Computed density of states near the Fermi level, maximum shift of a host atom and defect formation energy in point defects in crystals that contain niobium

The values in this table were calculated, not taken from elsewhere: density of states near the Fermi level, maximum shift of a host atom and defect formation energy for 7 point defects in crystals that contain niobium, from PBE runs in VASP.

```
crystal  crystal structure                                                             defect  DOS within 0.4 eV of the Fermi level (states/eV per atom)  max. shift of a host atom (Å)  defect formation energy (eV)
Ta2NbN3             Pmc2_1                  Nb-on-Ta antisite (3-fold site), cell of 24 atoms                                                       0.13                           0.01                        -0.031
Zr3NbC4               R-3m                  Nb-on-Zr antisite (site 2 of 2), cell of 32 atoms                                                       0.26                           0.05                         0.470
TaNbAl6               C2/m  Ta-on-Al antisite (next to 8 Al, 1 Nb and 3 Ta), cell of 24 atoms                                                       0.31                           0.05                         1.645
ZrNbN2               P-6m2                                   B interstitial, cell of 37 atoms                                                       0.33                           1.49                         3.515
Nb2InC            P6_3/mmc                                 C-on-In antisite, cell of 32 atoms                                                       0.47                           0.10                         3.075
TiNbAl6               C2/m         Al vacancy (next to 8 Al, 2 Nb and 2 Ti), cell of 23 atoms                                                       0.50                           0.08                         2.362
Nb5Si3            P6_3/mcm                                  Nb interstitial, cell of 33 atoms                                                       0.60                           0.51                         3.708
```

The maximum shift of a host atom ranged from 0.01 Å for the Nb-on-Ta antisite in Ta2NbN3 up to 1.49 Å for the B interstitial in ZrNbN2. There was a general tendency for a larger maximum shift of a host atom to go with a higher defect formation energy. One exception was the B interstitial in ZrNbN2: its maximum shift of a host atom was larger than that of the Nb interstitial in Nb5Si3 (1.49 Å against 0.51 Å), yet its defect formation energy was lower (3.515 eV against 3.708 eV).

Defect energies were computed for neutral defects, with atoms exchanged with the pure elements.